Computed distance to the site's neighbours, change in volume per atom and substitution energy for lithium-doped crystals

Calculation setup: PBEsol, code VASP. The table gives distance to the site's neighbours, change in volume per atom and substitution energy for 10 lithium-doped crystals.

| crystal | crystal structure | defect | mean distance to neighbours (Å) | change in volume (%) | substitution energy (eV) |
|---|---|---|---|---|---|
| Mg2Sc | P6_3/mmc | Li-doped, cell of 24 atoms | 3.194 | -0.57 | 0.170 |
| Mg2AlIN2 | I-4m2 | Li-doped, cell of 30 atoms | 2.084 | -0.95 | 2.037 |
| MgScGaO4 | R3m | Li-doped, cell of 28 atoms | 1.983 | -0.34 | 3.786 |
| ZnCo2S4 | spinel | Li-doped, cell of 28 atoms | 2.335 | 0.11 | -0.301 |
| NaCaSiHO4 | P2_1 | Li-doped, cell of 32 atoms | 2.343 | -1.46 | -0.251 |
| Mg3ZnO4 | Pm-3m | Li-doped, cell of 64 atoms | 2.151 | -0.67 | -0.374 |
| TiAg | P4/nmm | Li-doped, cell of 32 atoms | 2.877 | -0.31 | -0.016 |
| ZnIn2S4 | spinel | Li-doped, cell of 28 atoms | 2.415 | 0.43 | 0.131 |
| CuS | P4_2/mmc | Li-doped, cell of 32 atoms | 2.451 | 0.93 | -1.349 |
| Ti6AuIr | Pm-3 | Li-doped, cell of 32 atoms | 2.827 | 0.13 | 3.147 |

- In this set, substitution energy does not follow change in volume per atom in any clear way.
- The 3 crystals that contain sulfur have a mean substitution energy of -0.506 eV, the rest a mean of 1.214 eV.
- The substitution energy of Li-doped MgScGaO4 is the highest in the set (3.786 eV), and that of Li-doped CuS is the lowest (-1.349 eV).

The defects are neutral, and their energies are for atoms exchanged with the pure elements.